### Crystals that contain lanthanum: effective electron mass and effective hole mass

Given below are effective electron mass and effective hole mass of 16 crystals that contain lanthanum, as calculated with PBEsol using FLEUR MaX-R8.1. The mean atomic mass is given by the chemical formula alone and was not calculated.

```
crystal	structure	electron mass (mₑ)	hole mass (mₑ)	mean atomic mass (u)
LaScO3	P3m1	1.02	1.994	46.37
La2MoO6	P-31m	0.85	1.085	52.20
LaNbO4	Cmmm	0.76	1.305	49.30
LaInTeSe	R3m	0.71	0.234	115.08
RbLaO2	R-3m	0.68	1.253	64.09
KLaS2	R-3m	0.67	0.765	60.53
LaIn2SbO6	P-3m1	0.66	1.611	58.63
LaLuO3	R-3c	0.61	0.909	72.38
KLaTe2	R-3m	0.54	0.470	108.30
LaYSe3	P3m1	0.53	0.305	92.95
LaScO3	P-6m2	0.52	1.487	46.37
LaLuO3	P-6m2	0.50	1.557	72.38
NaLaO2	R-3m	0.45	1.242	48.47
LaSF	P4/nmm	0.45	1.110	63.32
LaCuO2	R-3m	0.39	1.292	58.61
LaYTe3	P3m1	0.37	0.221	122.12
```

A larger effective hole mass mostly goes with a lower mean atomic mass here. The trend is not followed by LaLuO3 (P-6m2) and La2MoO6. The effective hole mass of LaLuO3 (P-6m2) is larger (1.557 mₑ, against 1.085 mₑ for La2MoO6), while the mean atomic mass of LaLuO3 (P-6m2), at 72.38 u, is higher than the 52.20 u of La2MoO6.